### Crystals that contain indium and their computed densities of states near the Fermi level

Using Quantum ESPRESSO with WC, the densities of states near the Fermi level were calculated for 12 crystals that contain indium, and the table below presents them side by side. The structures used here were not relaxed with the same method but had been relaxed beforehand with PBEsol. Mean atomic mass is included for comparison, but it comes from the formula and not from the calculations.

```
crystal    structure  DOS within 0.2 eV of the Fermi level (states/eV per atom)  mean atomic mass (u)
BaInBi        I4_1md                                                      0.518                153.71
LiInO         P4/mmm                                                      0.152                 45.92
InCo4Bi        P-6m2                                                      1.727                 93.26
In2PN           P3m1                                                      0.130                 68.66
GaIn2         I4/mmm                                                      0.395                 99.79
LiInSe        P4/mmm                                                      0.340                 66.91
Sc2InBiN4     P4/mmm                                                      0.129                 58.72
Al2InSbP2       P3m1                                                      0.157                 58.75
In2Ni3S2        R-3m                                                      0.462                 67.12
In2SbN           R3m                                                      0.361                 91.35
In2CuAu         P3m1                                                      0.401                122.54
NaInO         P4/mmm                                                      0.221                 51.27
```

On the whole, the mean atomic mass and the density of states near the Fermi level rise together: where the mean atomic mass is higher, the density of states near the Fermi level is mostly higher too, with some exceptions. Compare In2PN with NaInO: In2PN has the higher mean atomic mass, 68.66 u against 51.27 u, while its density of states near the Fermi level of 0.130 states/eV per atom is lower than the 0.221 states/eV per atom of NaInO.

Another case runs against the tendency too. The mean atomic mass of GaIn2 is higher than that of In2Ni3S2, 99.79 u as against 67.12 u, but GaIn2 shows a lower density of states near the Fermi level, 0.395 states/eV per atom as opposed to 0.462 states/eV per atom. The 3 crystals that contain bismuth have a mean density of states near the Fermi level of 0.791 states/eV per atom, compared with 0.291 states/eV per atom for the remaining ones. The density of states near the Fermi level ranges from 0.129 states/eV per atom for Sc2InBiN4 up to 1.727 states/eV per atom for InCo4Bi, so these two crystals mark the lowest and the highest density of states near the Fermi level in the table.